# Computed volumes per atom of selected crystals that contain nitrogen

We calculated the volumes per atom of 9 crystals that contain nitrogen with PET-OMat-S, using UPET. The table shows the results. The mean atomic mass is taken from the formula, so it is not an output of the calculations.

| crystal | structure | volume per atom (Å³) | mean atomic mass (u) |
|---|---|---|---|
| Sc6In2CN | Fm-3m | 18.378 | 52.5 |
| YIn3N4 | Pm-3m | 13.573 | 61.2 |
| Ga5InN6 | R3 | 12.414 | 45.6 |
| Al2Ga3InN6 | P-4m2 | 12.014 | 38.5 |
| Sc2TaNbN4 | P3m1 | 11.006 | 52.5 |
| Zr2Ti3N5 | R-3m | 10.640 | 39.6 |
| VMo2N3 | P-6m2 | 9.617 | 47.5 |
| AlC2N | Pmm2 | 8.350 | 16.3 |
| CN | Pnnm | 6.280 | 13.0 |

The volume per atom and the mean atomic mass tend to rise together: a larger volume per atom usually goes with a higher mean atomic mass. Al2Ga3InN6 and VMo2N3 break the pattern. The volume per atom is 12.014 Å³ for Al2Ga3InN6 and 9.617 Å³ for VMo2N3, yet the mean atomic mass of Al2Ga3InN6, 38.5 u, is lower than the 47.5 u of VMo2N3.